### Calculated band gap and mean nearest-neighbour distance for films that contain zinc

The values in the following table are the band gap and mean nearest-neighbour distance of 11 films that contain zinc. I obtained them from PBE calculations carried out in VASP.

| crystal | crystal structure | film | band gap (eV) | mean nearest-neighbour distance (Å) |
|---|---|---|---|---|
| Zn2Cu5Au3(110) | – | 10 Å, Zn at the surface | 0.0 | 2.64 |
| MgZnTe2(100) | Pmn2_1 | 4.5 Å | 2.8 | 2.64 |
| SrZn2Si2(010) | Imm2 | 4.4 Å | 0.0 | 2.62 |
| SrZnAlSi2(11-20) | P3m1 | 4.2 Å | 0.0 | 2.59 |
| Zn3Cd2TeS4(11-20) | R3m | 8.1 Å | 1.5 | 2.39 |
| Zn3Se2S(11-20) | P3m1 | 4.0 Å | 2.5 | 2.34 |
| ZnBeSe2(110) | I-42d | 9.7 Å | 2.5 | 2.27 |
| ZnCdO2(110) | P4/mmm | 11.5 Å | 0.0 | 2.22 |
| Mg5ZnO6(100) | C2/m | 19.2 Å | 3.1 | 2.12 |
| Mg2ZnCdO4(11-20) | P3m1 | 5.1 Å | 1.6 | 1.96 |
| Zn3Be9S2O10(010) | – | 10 Å, S at the surface | 0.0 | 1.73 |

I find no clear connection between band gap and mean nearest-neighbour distance among these crystals.